Crystals of space group P-3m1 that contain oxygen: band gap, effective hole mass and formation energy

Here are 7 crystals of space group P-3m1 that contain oxygen with their band gap, effective hole mass and formation energy. The values come from PBEsol calculations run in VASP. Mean atomic mass comes from the formula alone, not from the calculations.

```
crystal,band gap (eV),hole mass (mₑ),formation energy (eV/atom),mean atomic mass (u)
Mg2SnO3,0.43,0.98,-2.08,35.89
LaIn2PO6,0.84,2.80,-1.71,49.55
LaIn2AsO6,1.18,2.19,-1.83,53.95
Ca3Nb2SnO9,1.62,3.01,-2.62,37.92
Ce2HfO6,1.71,1.79,-3.54,61.64
Hf2TiO6,1.87,0.70,-3.37,55.65
GdLuO3,3.21,0.96,-3.55,76.04
```

Crystals with a higher mean atomic mass mostly have a larger band gap as well, though not in every case. Compare LaIn2PO6 and Ca3Nb2SnO9: LaIn2PO6 has a mean atomic mass of 49.55 u and Ca3Nb2SnO9 one of 37.92 u, so LaIn2PO6 has the higher mean atomic mass. Its band gap is smaller, though: 0.84 eV for LaIn2PO6, 1.62 eV for Ca3Nb2SnO9. Of all the crystals here, Mg2SnO3 has the smallest band gap, 0.43 eV, and GdLuO3 the largest, 3.21 eV.